## Crystals of space group Cmmm that contain nickel and their mean nearest-neighbour distance and bulk modulus

We use LAMMPS with EAM to calculate the mean nearest-neighbour distance and bulk modulus of 13 crystals of space group Cmmm that contain nickel. The table shows the results.

| crystal | mean nearest-neighbour distance (Å) | bulk modulus (GPa) |
|---|---|---|
| NiAg7 | 2.823 | 112.88 |
| Fe2Ni5Pt | 2.486 | 176.74 |
| Ni2PdPt | 2.602 | 198.42 |
| Fe7NiPt8 | 2.610 | 212.83 |
| Fe3Ni2Pt | 2.502 | 159.51 |
| Fe7Ni | 2.472 | 164.92 |
| Co2NiPd | 2.582 | 167.29 |
| FeNi9Pt2 | 2.481 | 196.44 |
| CoNiCu2 | 2.516 | 146.25 |
| FeNi7 | 2.491 | 170.49 |
| Fe4Co3Ni | 2.456 | 172.00 |
| Fe2CoNi | 2.514 | 141.17 |
| Fe4Ni3Pt | 2.497 | 157.45 |

At 212.83 GPa, the bulk modulus of Fe7NiPt8 is the highest bulk modulus in the table. The lowest bulk modulus belongs to NiAg7, with 112.88 GPa. For this set of crystals, knowing the bulk modulus tells us little about the mean nearest-neighbour distance.